## Calculated volume per atom, minimum optical phonon frequency and maximum zone-centre phonon frequency without LO shift of crystals that contain lanthanum

Here we turn to 12 crystals that contain lanthanum, whose volume per atom, minimum optical phonon frequency and maximum zone-centre phonon frequency without LO shift were calculated with MACE-MPA-0. All calculations were made in MACE, and the table below sets out the results.

| crystal | volume per atom (Å³) | min. optical phonon at Γ (cm⁻¹) | max. phonon at Γ, no LO shift (cm⁻¹) |
|---|---|---|---|
| LaRh3B (Pm-3m) | 15.7 | 102.69 | 412.66 |
| LaFePtGe2 (I-4m2) | 18.8 | 76.59 | 203.75 |
| LaYIn2O6 (P3m1) | 14.0 | 49.16 | 505.69 |
| Ba2LaAg3O7 (Pmmm) | 16.4 | −70.21 | 596.46 |
| NaLaHf2O6 (P4/mmm) | 13.8 | −71.84 | 788.77 |
| Ba2LaAu3O6 (P4/mmm) | 18.2 | −90.66 | 565.37 |
| LaYN2 (P4/mmm) | 16.9 | −178.26 | 348.57 |
| La2VPtO6 (P4/mmm) | 12.9 | −216.02 | 647.69 |
| La2CrNiO6 (Fm-3m) | 11.9 | −218.18 | 593.33 |
| La3Zr3In2C2 (P-4m2) | 23.1 | −240.41 | 443.14 |
| LaAgPbTeO6 (F-43m) | 14.6 | −245.46 | 664.82 |
| La2AlBiO6 (Fm-3m) | 13.9 | −264.47 | 750.44 |

As a broad tendency, the crystals with the larger volume per atom are those with the lower maximum zone-centre phonon frequency without LO shift, but the tendency admits exceptions. Ba2LaAg3O7 is an exception: its volume per atom is larger than that of LaYIn2O6 (16.4 Å³ against 14.0 Å³), yet its maximum zone-centre phonon frequency without LO shift is higher, 596.46 cm⁻¹ against 505.69 cm⁻¹.

Ba2LaAu3O6 and LaRh3B also do not follow the tendency. With 18.2 Å³, the volume per atom of Ba2LaAu3O6 is larger than the 15.7 Å³ of LaRh3B, while the maximum zone-centre phonon frequency without LO shift of Ba2LaAu3O6, 565.37 cm⁻¹, is higher than that of LaRh3B, 412.66 cm⁻¹. The largest volume per atom in the table belongs to La3Zr3In2C2 (23.1 Å³), the smallest to La2CrNiO6 (11.9 Å³). In volume per atom, LaYIn2O6 and La2AlBiO6 are almost alike, at 14.0 Å³ and 13.9 Å³. In maximum zone-centre phonon frequency without LO shift they are not: LaYIn2O6 has 505.69 cm⁻¹, La2AlBiO6 has 750.44 cm⁻¹. By convention, imaginary phonon frequencies are listed in the table as negative numbers. A structure with such a frequency is not stable in this form.